For this part of the report, 10 bismuth-doped crystals that contain selenium were calculated with r2SCAN in VASP 6.6.1, and their substitution energy, gap between filled and empty levels and maximum atomic spin moment are given in the table.

| crystal | crystal structure | defect | substitution energy (eV) | gap between filled and empty levels (eV) | max. spin moment of an atom (μB) |
|---|---|---|---|---|---|
| Ag3SeNO3 | R3c | Bi-doped, cell of 32 atoms | 1.3 | 0.00 | 0.123 |
| Zn3TeSeS | P3m1 | Bi-doped, cell of 36 atoms | 3.1 | 0.00 | 0.290 |
| MgSe | wurtzite | Bi-doped, cell of 72 atoms | 4.2 | 0.00 | 0.327 |
| Zn5Se2S3 | I-4m2 | Bi-doped, cell of 50 atoms | 3.6 | 0.23 | 0.308 |
| K2CdSe2O6 | R-3m | Bi-doped, cell of 44 atoms | 2.2 | 0.73 | 0.219 |
| Mg2Cd3Se5 | I-4m2 | Bi-doped, cell of 50 atoms | 3.0 | 0.00 | 0.282 |
| Mg2SnSe3 | Immm | Bi-doped, cell of 30 atoms | 1.3 | 0.00 | 0.299 |
| GeSe2 | I-42d | Bi-doped, cell of 48 atoms | 1.2 | 0.26 | 0.140 |
| Al2CdSe4 | I-4 | Bi-doped, cell of 35 atoms | 2.5 | 0.59 | 0.321 |
| Mg4ZnHgSe2S4 | Cm | Bi-doped, cell of 24 atoms | 3.7 | 0.38 | 0.340 |

Sorting the crystals by gap between filled and empty levels did not bring them into any recognisable order of maximum atomic spin moment. Splitting the table into the 3 crystals that contain cadmium and the rest gave a mean gap between filled and empty levels of 0.44 eV for the first group and 0.12 eV for the second.